Computed volume per atom and density for crystals of space group P2/m

The volume per atom and density of the 14 crystals of space group P2/m in the following table are calculated values, obtained with PBEsol as implemented in GPAW. Unlike the other columns, the mean atomic mass is derived from the formula rather than calculated.

| crystal | volume per atom (Å³) | mean atomic mass (u) | density (g/cm³) |
|---|---|---|---|
| BiSb | 32.336 | 165.37 | 8.49 |
| Pt3SnTe8 | 25.494 | 143.73 | 9.36 |
| Ag3RhSn4 | 21.318 | 112.67 | 8.78 |
| WMo7 | 15.363 | 106.94 | 11.56 |
| ScInTe2Se | 26.553 | 98.79 | 6.18 |
| Sn4TeSeS2 | 25.895 | 93.19 | 5.98 |
| SrZrZn4Sb4 | 24.025 | 92.74 | 6.41 |
| ZrTa5C6 | 11.213 | 89.00 | 13.18 |
| ScNb3 | 18.324 | 80.92 | 7.33 |
| Zn4Te2SeS | 19.724 | 78.47 | 6.61 |
| MgAgHBr2 | 20.443 | 58.60 | 4.76 |
| ZrHf2GeO8 | 11.814 | 54.07 | 7.60 |
| HfGe3O8 | 10.241 | 43.70 | 7.09 |
| Zr3SiO8 | 11.468 | 35.81 | 5.19 |

Among the entries, BiSb has the largest volume per atom at 32.336 Å³, while HfGe3O8 has the smallest, at 10.241 Å³. The mean atomic mass and the volume per atom tend to rise together: where the mean atomic mass is higher, the volume per atom is mostly larger too. The tendency does not hold for every pair. Ag3RhSn4 has the higher mean atomic mass (112.67 u against 93.19 u for Sn4TeSeS2), yet its volume per atom of 21.318 Å³ is smaller than that of Sn4TeSeS2, at 25.895 Å³. A further exception concerns WMo7 and SrZrZn4Sb4: WMo7 has the higher mean atomic mass of the two, 106.94 u against 92.74 u, yet its volume per atom is smaller than that of SrZrZn4Sb4, with 15.363 Å³ compared with 24.025 Å³. For the 3 crystals that contain oxygen, the mean volume per atom comes to 11.174 Å³, and for the others to 21.881 Å³.